Table of formation energy and density for crystals of space group Im-3m

For 12 crystals of space group Im-3m we calculated the formation energy and density with PBEsol, using VASP, and the results are collected in the following table. The mean atomic mass simply follows from each formula and does not come from the calculations.

\begin{tabular}{lrrr}
\hline
crystal & mean atomic mass (u) & formation energy (eV/atom) & density (g/cm³) \\
\hline
NiAu4 & 169.31 & 0.333 & 15.3 \\
Ga4NiIr3 & 114.28 & -0.376 & 14.1 \\
CoRu7 & 95.80 & 0.614 & 11.9 \\
Ca3Ag8 & 89.38 & -0.224 & 7.0 \\
Ti3Ru5 & 81.12 & -0.389 & 9.6 \\
AlRu4Si3 & 64.44 & -0.739 & 8.6 \\
Al4Ni3Pt & 59.89 & -0.731 & 8.0 \\
Ca3Cu8 & 57.15 & -0.090 & 5.8 \\
Ti3Ni5 & 54.63 & -0.315 & 7.4 \\
Mg7Pd3 & 48.94 & -0.397 & 4.1 \\
ScAl4Ni3 & 41.12 & -0.317 & 5.0 \\
Al5Co3 & 38.96 & -0.359 & 5.3 \\
\hline
\end{tabular}

Crystals with a higher density mostly have a higher mean atomic mass as well. AlRu4Si3 and Ca3Ag8 go against this. Although AlRu4Si3 has the higher density of the two, 8.6 g/cm³ against 7.0 g/cm³, its mean atomic mass is lower, 64.44 u against 89.38 u. Although the atoms of Ca3Ag8 are heavier, it is the less dense of the two because they take up more room, with a volume per atom of 21.33 Å³ against 12.42 Å³ for AlRu4Si3. Density is the mean atomic mass divided by the volume per atom, so the extra room outweighs the extra mass.